# Computed change in volume per atom, distance to the site's neighbours and density of states near the Fermi level of point defects in crystals that contain tin

Calculations with PBEsol in VASP provided the change in volume per atom, distance to the site's neighbours and density of states near the Fermi level of the 17 point defects in crystals that contain tin collected in the following table.

| crystal | crystal structure | defect | change in volume (%) | mean distance to neighbours (Å) | DOS within 0.4 eV of the Fermi level (states/eV per atom) |
|---|---|---|---|---|---|
| TiCo2Sn | Heusler | 25% Mo | 0.4 | 2.602 | 0.85 |
| Si2GeSnC2 | P3m1 | Bi-doped, cell of 24 atoms | 5.7 | 2.407 | 0.14 |
| Si3Ge3Sn2 | R3m | 16.7% Ga | -0.3 | 2.585 | 0.14 |
| AuSn4 | Ccce | 25% Ag | 0.2 | 2.881 | 0.41 |
| CoCuSn2 | P-3m1 | 11.1% Zn | 1.3 | 2.677 | 0.62 |
| Ge5Sn3 | P-43m | 16.7% C | -8.7 | 2.162 | 0.24 |
| MgSnSb2 | R3m | 25% Cu | -4.4 | 2.511 | 0.28 |
| SrLiSn | P6_3/mmc | 25% In | 1.5 | 2.935 | 0.30 |
| GeSn | R-3m | 25% P | -1.0 | 2.542 | 0.21 |
| CuAg2Sn | Pmmn | 12.5% In | -0.3 | 2.871 | 0.27 |
| Ge3Sn | R3m | 4.76% P | 0.1 | 2.464 | 0.18 |
| SiGe2Sn | P3m1 | 25% In | -0.7 | 2.566 | 0.15 |
| CuAg4AuSn4 | Pm | 12.5% Pb | 1.0 | 2.992 | 0.33 |
| InAg2Sn | P4/mmm | 12.5% Al | -1.3 | 2.958 | 0.33 |
| SiSn | I-4m2 | 6.67% Ga | -1.5 | 2.513 | 0.17 |
| AuSn | NiAs type | 12.5% Pd | -3.2 | 2.773 | 0.39 |
| Si2Ge3Sn2C | Pm | 12.5% Sb | 0.4 | 2.349 | 0.12 |

The distance to the site's neighbours and the density of states near the Fermi level vary largely in the same direction: a larger distance to the site's neighbours usually coincides with a higher density of states near the Fermi level. One deviation concerns Si3Ge3Sn2 with 16.7% Ga and Ge5Sn3 with 16.7% C. The distance to the site's neighbours is larger for Si3Ge3Sn2 with 16.7% Ga, at 2.585 Å against 2.162 Å, but the density of states near the Fermi level of Si3Ge3Sn2 with 16.7% Ga, 0.14 states/eV per atom, is lower than that of Ge5Sn3 with 16.7% C, 0.24 states/eV per atom. Another exception concerns SrLiSn with 25% In, whose distance to the site's neighbours of 2.935 Å is larger than the 2.602 Å of TiCo2Sn with 25% Mo, while its density of states near the Fermi level of 0.30 states/eV per atom is nonetheless lower than the 0.85 states/eV per atom of TiCo2Sn with 25% Mo. With distances to the site's neighbours of 2.602 Å and 2.585 Å, TiCo2Sn with 25% Mo and Si3Ge3Sn2 with 16.7% Ga are nearly alike in this respect. Their densities of states near the Fermi level, however, are 0.85 states/eV per atom and 0.14 states/eV per atom respectively.